**Crystals of three elements, calculated quasiparticle mass enhancement, maximum instantaneous d-shell moment and Sommerfeld coefficient**

The table lists quasiparticle mass enhancement, maximum instantaneous d-shell moment and Sommerfeld coefficient for 14 crystals of three elements, calculated with PBEsol+DMFT in w2dynamics 1.1.5 on the bands of Quantum ESPRESSO 7.5. The calculations use structures relaxed with r2SCAN. The calculations assume a paramagnet at 600 K.

```
crystal    structure  mass enhancement  max. instantaneous moment of a d shell (μB)  Sommerfeld coefficient γ (mJ/(K²·mol of atoms))
VGaNi2       Heusler               1.4                                        1.926                                             2.52
Ti2TaSi2      P4/mbm               1.1                                        1.618                                             1.19
TiRuO4        P2_1/c               2.5                                        1.859                                             5.13
In3Ni2Ag        Cmmm               1.2                                        0.960                                             1.37
Mo2AsN          Pmm2               1.1                                        1.768                                             1.74
Zr5TiO6          P-6               1.1                                        1.433                                             0.09
V2GeC           C2/m               1.2                                        1.806                                             2.58
HfNiSi2       Pmn2_1               1.0                                        0.974                                             0.73
HfMoSi          Ima2               1.1                                        1.762                                             1.15
InAu2Pd        I-4m2               1.0                                        0.645                                             0.86
In3Ru2Pb        Pmmm               1.1                                        1.456                                             1.54
TaAlNi2      Heusler               1.2                                        1.018                                             1.38
Ni4Si5Ge3      P-43m               1.1                                        0.976                                             0.80
NbSiC2        P6_3mc               1.1                                        1.633                                             1.11
```

Crystals with a larger maximum instantaneous d-shell moment mostly have a larger Sommerfeld coefficient. The trend does not hold for Zr5TiO6 and In3Ni2Ag. With 1.433 μB against 0.960 μB, the maximum instantaneous d-shell moment of Zr5TiO6 is larger, while its Sommerfeld coefficient, 0.09 mJ/(K²·mol of atoms) against 1.37 mJ/(K²·mol of atoms), is smaller.